PBEsol+D3(BJ) calculations in SIESTA 5.4.2 supplied the density, lattice parameter b and lattice parameter a of the 7 crystals of space group Cm that contain tellurium in the following table.

| crystal | density (g/cm³) | b (Å) | a (Å) |
|---|---|---|---|
| Bi4AsTe3SeBr | 7.99 | 4.26 | 19.339 |
| Bi4AsTe2Se2Br | 7.94 | 4.21 | 19.225 |
| Bi4AsTeSe3Br | 7.89 | 4.18 | 18.934 |
| Bi3SbTe6 | 7.87 | 4.32 | 19.889 |
| Cd4Te3Se | 5.90 | 4.49 | 16.633 |
| Cd4Te2SeS | 5.72 | 4.39 | 16.145 |
| Cd4TeSeS2 | 5.48 | 4.28 | 15.700 |

The lattice parameter a ranges from 15.700 Å for Cd4TeSeS2 to 19.889 Å for Bi3SbTe6. On the whole, the lattice parameter a is larger where the density is higher. Bi4AsTe2Se2Br and Bi3SbTe6 do not fit the pattern. With 7.94 g/cm³, Bi4AsTe2Se2Br has a higher density than Bi3SbTe6 with 7.87 g/cm³, yet the lattice parameter a of Bi4AsTe2Se2Br (19.225 Å) is smaller than that of Bi3SbTe6 (19.889 Å). The 3 crystals that contain cadmium have a mean lattice parameter a of 16.159 Å, the remainder one of 19.347 Å.